## Table of formation energy, volume per atom, Fermi velocity and density of states near the Fermi level across crystals that contain selenium

Using SCAN+rVV10 in VASP 6.6.1, we computed the formation energy, volume per atom, Fermi velocity and density of states near the Fermi level of 6 crystals that contain selenium. The table summarizes what came out.

| crystal | structure | formation energy (eV/atom) | volume per atom (Å³) | mean Fermi velocity (×10⁵ m/s) | DOS within 0.2 eV of the Fermi level (states/eV per atom) |
|---|---|---|---|---|---|
| CdSe | rock salt | -0.584 | 22.7 | 3.317 | 0.2 |
| CdSnSe2 | P4/mmm | -0.463 | 24.7 | 7.667 | 0.2 |
| PbSe | CsCl type | -0.311 | 26.1 | 4.602 | 0.4 |
| SnSe | CsCl type | -0.082 | 24.4 | 6.833 | 0.5 |
| FeSe | rock salt | -0.020 | 17.6 | 1.914 | 1.6 |
| GeSe | CsCl type | 0.232 | 20.2 | 7.924 | 0.6 |

For GeSe 0.6 states/eV per atom, SnSe 0.5 states/eV per atom, PbSe 0.4 states/eV per atom, where only one element changes down a group of the periodic table, the density of states near the Fermi level decreases throughout. The table shows a positive tendency between formation energy and density of states near the Fermi level. A higher formation energy mostly comes with a higher density of states near the Fermi level. When GeSe and FeSe are compared, the tendency is reversed: GeSe has the higher formation energy, 0.232 eV/atom against -0.020 eV/atom, yet its density of states near the Fermi level is lower, 0.6 states/eV per atom against 1.6 states/eV per atom.